## The net spin moments per atom of crystals of space group Cm

Using the unnamed code at the r2SCAN level, we obtain the net spin moments per atom for 19 crystals of space group Cm. The table below summarizes them. The crystal structures used here come from an earlier relaxation with PBEsol. The formula of each crystal fixes its mean atomic mass, so this column is not a computed result.

```json
[
  {"crystal": "Ni2Pt3Ir5", "mean atomic mass (u)": 166, "net moment per atom (μB)": 0.166},
  {"crystal": "Ta4Co6CuRh", "mean atomic mass (u)": 104, "net moment per atom (μB)": 0.725},
  {"crystal": "LaGdY10", "mean atomic mass (u)": 99, "net moment per atom (μB)": 1.186},
  {"crystal": "Co3Rh2Ir", "mean atomic mass (u)": 96, "net moment per atom (μB)": 1.285},
  {"crystal": "Co2CuPt", "mean atomic mass (u)": 94, "net moment per atom (μB)": 1.040},
  {"crystal": "MnCdTeSe", "mean atomic mass (u)": 93, "net moment per atom (μB)": 0.000},
  {"crystal": "Fe4CoNiPt2", "mean atomic mass (u)": 91, "net moment per atom (μB)": 1.850},
  {"crystal": "Hf2CoNi2PtSi4", "mean atomic mass (u)": 84, "net moment per atom (μB)": 0.170},
  {"crystal": "MnCdSe2", "mean atomic mass (u)": 81, "net moment per atom (μB)": 0.000},
  {"crystal": "Cr5Te5S3", "mean atomic mass (u)": 76, "net moment per atom (μB)": 1.092},
  {"crystal": "Cs4Cr2S5", "mean atomic mass (u)": 72, "net moment per atom (μB)": 0.545},
  {"crystal": "TaCrN2", "mean atomic mass (u)": 65, "net moment per atom (μB)": 0.741},
  {"crystal": "Co2Ni3Cu2", "mean atomic mass (u)": 60, "net moment per atom (μB)": 0.793},
  {"crystal": "Co2NiCu", "mean atomic mass (u)": 60, "net moment per atom (μB)": 1.084},
  {"crystal": "Co8Si7Ge", "mean atomic mass (u)": 46, "net moment per atom (μB)": 0.225},
  {"crystal": "Ti2VWO8", "mean atomic mass (u)": 38, "net moment per atom (μB)": 0.196},
  {"crystal": "TiNb2VO8", "mean atomic mass (u)": 34, "net moment per atom (μB)": 0.174},
  {"crystal": "ZnCuSi2O6", "mean atomic mass (u)": 28, "net moment per atom (μB)": 0.100},
  {"crystal": "VMn2PO7", "mean atomic mass (u)": 28, "net moment per atom (μB)": 0.909}
]
```

The mean atomic mass hardly separates Co2CuPt from MnCdTeSe (94 u against 93 u), but the net spin moment per atom does: 1.040 μB for Co2CuPt, 0.000 μB for MnCdTeSe. The net spin moment per atom does not follow the mean atomic mass in any evident way here. Averaged over the 3 crystals that contain silicon, the net spin moment per atom is 0.165 μB. For the rest of the table it is 0.737 μB.